## Crystals that contain fluorine: calculated band gaps

Using Elk with PBEsol, we obtained the band gaps of 12 crystals that contain fluorine, listed below. All structures had been relaxed with r2SCAN before these calculations. The mean atomic mass is not a calculated result but follows directly from the formula.

| crystal | structure | band gap (eV) | mean atomic mass (u) |
|---|---|---|---|
| CsF | rock salt | 5.29 | 76.0 |
| RbWP2F | P4/mmm | 0.00 | 70.1 |
| BaIF | P4/nmm | 3.92 | 94.4 |
| RbZnF3 | cubic perovskite | 3.74 | 41.6 |
| MgF2 | rutile | 7.03 | 20.8 |
| CaF2 | fluorite | 7.14 | 26.0 |
| CdF2 | fluorite | 2.89 | 50.1 |
| RbMgF3 | cubic perovskite | 7.13 | 33.4 |
| RbCdF3 | cubic perovskite | 3.05 | 51.0 |
| LiF | rock salt | 9.23 | 13.0 |
| RbCaF3 | cubic perovskite | 6.47 | 36.5 |
| Ba2HI2F | P-4m2 | 3.48 | 91.4 |

The band gap and the mean atomic mass broadly move in opposite directions: where the band gap is larger, the mean atomic mass is mostly lower. For BaIF and CdF2 the pattern is reversed: BaIF leads in band gap (3.92 eV against 2.89 eV), yet its mean atomic mass is higher (94.4 u against 50.1 u). At the two ends of the band gap range sit LiF, with 9.23 eV, and RbWP2F, with 0.00 eV.